**Change in volume per atom and substitution energy for point defects in crystals that contain aluminium**

Calculations with PBEsol in GPAW 26.7.0 gave the change in volume per atom and substitution energy shown here. The set covers 9 point defects in crystals that contain aluminium.

```
crystal,crystal structure,defect,change in volume (%),substitution energy (eV)
Al3InN4,P3m1,"Ti-doped, cell of 32 atoms",-1.4,-2.7
Al2AsP,R3m,"S-doped, cell of 28 atoms",-0.6,0.2
HfAl3,I4/mmm,"Ga-doped, cell of 32 atoms",0.0,-0.1
MnAlCoSi,F-43m,"Ge-doped, cell of 32 atoms",0.7,1.0
Al,I4/mmm,"Cd-doped, cell of 36 atoms",1.0,0.5
MgAlB4,Immm,"Ga-doped, cell of 24 atoms",1.2,1.3
AlGa2As3,Imm2,"In-doped, cell of 30 atoms",1.3,0.3
GaAlAs2,P-4m2,"Sn-doped, cell of 32 atoms",2.0,1.4
LiAlS2,P3m1,"Sn-doped, cell of 36 atoms",2.5,2.1
```

In most cases, where the change in volume per atom is larger, the substitution energy is higher. In-doped AlGa2As3 goes against this. Its change in volume per atom is larger than that of Ge-doped MnAlCoSi (1.3 % against 0.7 %). Yet its substitution energy is lower (0.3 eV against 1.0 eV).